For 16 crystals of four elements, the density of states near the Fermi level, volume per atom and formation energy were calculated with PBEsol. The calculations were performed with VASP, and the results are collected in the table. The mean atomic mass depends only on the chemical formula and is therefore not a result of the calculations.

<table>
<tr><th>crystal</th><th>structure</th><th>DOS within 0.2 eV of the Fermi level (states/eV per atom)</th><th>volume per atom (Å³)</th><th>mean atomic mass (u)</th><th>formation energy (eV/atom)</th></tr>
<tr><td>In2Fe2SeC</td><td>P4mm</td><td>0.5</td><td>17.3</td><td>72</td><td>0.043</td></tr>
<tr><td>AlAg2Ru2As</td><td>P4mm</td><td>0.9</td><td>16.2</td><td>87</td><td>0.032</td></tr>
<tr><td>Ga2SbAs2P</td><td>I-4m2</td><td>0.4</td><td>24.8</td><td>74</td><td>0.005</td></tr>
<tr><td>MgZrInRu</td><td>F-43m</td><td>0.7</td><td>18.1</td><td>83</td><td>-0.174</td></tr>
<tr><td>Y2GaBSb4</td><td>Pm</td><td>0.3</td><td>26.2</td><td>93</td><td>-0.305</td></tr>
<tr><td>Mn4Co2SiGe</td><td>P-4m2</td><td>0.8</td><td>11.0</td><td>55</td><td>-0.311</td></tr>
<tr><td>NiPtIr2Ge4</td><td>Pm</td><td>0.2</td><td>15.2</td><td>116</td><td>-0.413</td></tr>
<tr><td>Al3CuPtIr</td><td>Pmmm</td><td>0.3</td><td>16.1</td><td>89</td><td>-0.414</td></tr>
<tr><td>Ti2AlCo2Ir</td><td>Amm2</td><td>0.7</td><td>13.1</td><td>72</td><td>-0.511</td></tr>
<tr><td>YNiBC</td><td>P4/nmm</td><td>0.2</td><td>11.8</td><td>43</td><td>-0.569</td></tr>
<tr><td>ZrTa2NbSi2</td><td>Fmm2</td><td>0.6</td><td>16.5</td><td>100</td><td>-0.658</td></tr>
<tr><td>TiTaVC3</td><td>I4mm</td><td>0.4</td><td>10.0</td><td>53</td><td>-0.696</td></tr>
<tr><td>Ta2Mo2CN3</td><td>C2/m</td><td>0.2</td><td>10.2</td><td>76</td><td>-0.768</td></tr>
<tr><td>NbV2MoS6</td><td>R3</td><td>0.7</td><td>16.0</td><td>48</td><td>-0.939</td></tr>
<tr><td>TiNbMo2N4</td><td>Cm</td><td>0.4</td><td>9.9</td><td>49</td><td>-0.988</td></tr>
<tr><td>La2TiFeO6</td><td>R-3</td><td>0.3</td><td>12.0</td><td>48</td><td>-2.993</td></tr>
</table>

- The volume per atom ranges from 9.9 Å³ for TiNbMo2N4 to 26.2 Å³ for Y2GaBSb4.
- Where the formation energy is higher, the volume per atom is mostly larger too.
- Counter to this tendency, the volume per atom of Mn4Co2SiGe (11.0 Å³) is smaller than that of ZrTa2NbSi2 (16.5 Å³), even though the formation energy of Mn4Co2SiGe is higher (-0.311 eV/atom vs -0.658 eV/atom).
- Averaged over the 4 crystals that contain titanium, the volume per atom is 11.2 Å³. For the other crystals, the average is 16.6 Å³.
- Although the formation energies of Y2GaBSb4 and Mn4Co2SiGe are almost equal, at -0.305 eV/atom and -0.311 eV/atom, their volumes per atom are clearly different, at 26.2 Å³ and 11.0 Å³.